Crystals of three elements, computed Debye temperature and effective hole mass

The table lists Debye temperature and effective hole mass for 14 crystals of three elements, calculated with AM05 in VASP 6.6.1.

\begin{tabular}{lrr}
\hline
crystal & elastic Debye temperature (K) & hole mass (mₑ) \\
\hline
Al3SbAs2 (I-4m2) & 341 & 0.207 \\
Be4Se3O (P-43m) & 535 & 0.463 \\
AlGa2As3 (I-4m2) & 348 & 0.129 \\
ScH2F (P4/mmm) & 456 & 0.643 \\
TiPdGe (half-Heusler) & 354 & 0.835 \\
HfPdGe (half-Heusler) & 301 & 0.449 \\
Sr2SiO4 (I4/mmm) & 571 & 1.149 \\
SrMgS2 (P4/mmm) & 402 & 0.446 \\
ZrPdGe (half-Heusler) & 343 & 0.522 \\
KLi2Sb (Heusler) & 255 & 0.229 \\
Zn3Te2Se (P3m1) & 238 & 0.190 \\
AlGa2Sb3 (I-4m2) & 265 & 0.065 \\
HfGeO4 (I-4m2) & 427 & 3.711 \\
SrMgO2 (P4/mmm) & 564 & 1.038 \\
\hline
\end{tabular}

The table shows a tendency for Debye temperature to follow effective hole mass. Crystals with a larger effective hole mass mostly have a higher Debye temperature. Compare TiPdGe and Be4Se3O: effective hole mass is 0.835 mₑ and 0.463 mₑ, Debye temperature is 354 K and 535 K. So TiPdGe has the larger effective hole mass but the lower Debye temperature.